### Net spin moment per atom and formation energy of crystals of three elements, calculated

The table gives net spin moment per atom and formation energy of 12 crystals of three elements. These are calculated values, obtained with PBE+U in VASP. Unlike the other columns, mean atomic mass is not a calculated value. It is set by the formula.

```
crystal             net moment per atom (μB)  formation energy (eV/atom)  mean atomic mass (u)
Gd2FeB4 (Ibam)                          2.28                       0.062                    59
RbCr11O17 (R3m)                         1.14                      −2.187                    32
EuZn3Al7 (R-3c)                         0.65                      −0.103                    49
GdGa3Ru (Pm-3m)                         0.47                      −0.539                    93
V9Ag2O19 (C2/m)                         0.30                      −2.215                    33
Ni2MoO6 (P4_2/mnm)                      0.22                      −1.365                    34
Na2Mn3O4 (C2/c)                         0.00                      −1.809                    31
Eu3Ga3Sn4 (I-43d)                       0.00                      −0.471                   114
CaCo3O4 (P4_2mc)                        0.00                      −1.663                    35
FeSbO3 (R3c)                            0.00                      −1.671                    45
Fe5O2F8 (P2_1)                          0.00                      −2.374                    31
GdAl9Ni3 (R32)                          0.00                      −0.515                    44
```

Gd2FeB4 has the highest formation energy in the table, at 0.062 eV/atom. Fe5O2F8 has the lowest, at −2.374 eV/atom. The trend is positive. Crystals whose formation energy is higher usually show a higher mean atomic mass. Gd2FeB4 and Eu3Ga3Sn4 go against this. Gd2FeB4 has the higher formation energy (0.062 eV/atom against −0.471 eV/atom), yet its mean atomic mass is lower: 59 u against 114 u. Compare also EuZn3Al7 with GdGa3Ru. The formation energy is higher for EuZn3Al7 (−0.103 eV/atom) than for GdGa3Ru (−0.539 eV/atom). The mean atomic mass does not follow. It is lower for EuZn3Al7 (49 u) than for GdGa3Ru (93 u). Mean formation energy: −1.898 eV/atom for the 7 crystals that contain oxygen, −0.313 eV/atom for the rest.